The table lists the minimum direct gaps of 11 crystals of four elements, which we calculate with revTPSS in VASP. A relaxation with r2SCAN precedes these calculations and fixes the structures. The mean atomic mass does not come from the calculations. It follows from the formula.

```
crystal      structure  minimum direct gap (eV)  mean atomic mass (u)
AlIn5As5P           Pm                      0.2                 83.89
KLaHf2O6        P4/mmm                      3.8                 63.10
Hf2WGeO8            P2                      1.0                 61.79
KYHf2O6         P4/mmm                      3.5                 58.10
Ba4Zr3SnO12     P4/mmm                      3.3                 56.68
KScHf2O6        P4/mmm                      2.3                 53.70
Sr3Zr2HfO9      P4/mmm                      3.8                 51.19
Zn3SiGe2N6        C2/m                      1.3                 37.79
Al5As2P2N          R3m                      0.2                 36.07
Sc2AlInN4        I-4m2                      1.6                 35.97
K2HBrO          P2_1/m                      4.0                 35.02
```

The minimum direct gap rises steadily through the series KScHf2O6 2.3 eV, KYHf2O6 3.5 eV, KLaHf2O6 3.8 eV, in which one element descends its group. Comparing the mean atomic mass with the minimum direct gap, we see no consistent pattern. Grouping the 7 crystals that contain oxygen gives a mean minimum direct gap of 3.1 eV. Outside this group the mean is 0.8 eV.